Calculations with PBEsol in Quantum ESPRESSO gave the defect formation energy and gap between filled and empty levels listed here for 13 point defects in crystals that contain oxygen.

```
crystal      crystal structure                                             defect  defect formation energy (eV)  gap between filled and empty levels (eV)
Zr2HfTiO8                  I-4  Hf-on-Zr antisite (8-fold site), cell of 24 atoms                        -0.333                                     3.405
MgH4C4O4                    C2                   H interstitial, cell of 27 atoms                         2.146                                     0.875
Sr2PbO4                   Pbam         O vacancy (next to 1 Pb), cell of 27 atoms                         2.969                                     0.801
AlGaCu2O4                P-3m1                Ga-on-Cu antisite, cell of 32 atoms                         0.259                                     0.664
Zr3TiO8                  I-42m                  Ti interstitial, cell of 25 atoms                         0.906                                     0.477
Mg3Pb2As2O2             I4/mmm                  Mg interstitial, cell of 37 atoms                         1.648                                     0.410
YNbO4                     C2/c                 Y-on-Nb antisite, cell of 24 atoms                         3.649                                     0.109
Sc2SnPbO6                   R3         Sc vacancy (site 1 of 2), cell of 29 atoms                         9.738                                     0.000
ScInO3                     R32                  In interstitial, cell of 41 atoms                         6.069                                     0.000
VSO5                      P4/n                   H interstitial, cell of 29 atoms                        -0.113                                     0.000
RbHf2GaO6               P4/mmm                Ga-on-Hf antisite, cell of 30 atoms                         6.741                                     0.000
MgSb2O6               P4_2/mnm                       Sb vacancy, cell of 35 atoms                        13.370                                     0.000
NaLiTa2O6                   R3                       Li vacancy, cell of 39 atoms                         4.857                                     0.000
```

Crystals with a larger gap between filled and empty levels mostly have a lower defect formation energy. The O vacancy in Sr2PbO4 and the H interstitial in VSO5 go against this tendency. The gap between filled and empty levels of the O vacancy in Sr2PbO4 is larger (0.801 eV against 0.000 eV), yet its defect formation energy is higher: 2.969 eV against -0.113 eV. Defect energies are for neutral defects, with atoms exchanged with the pure elements.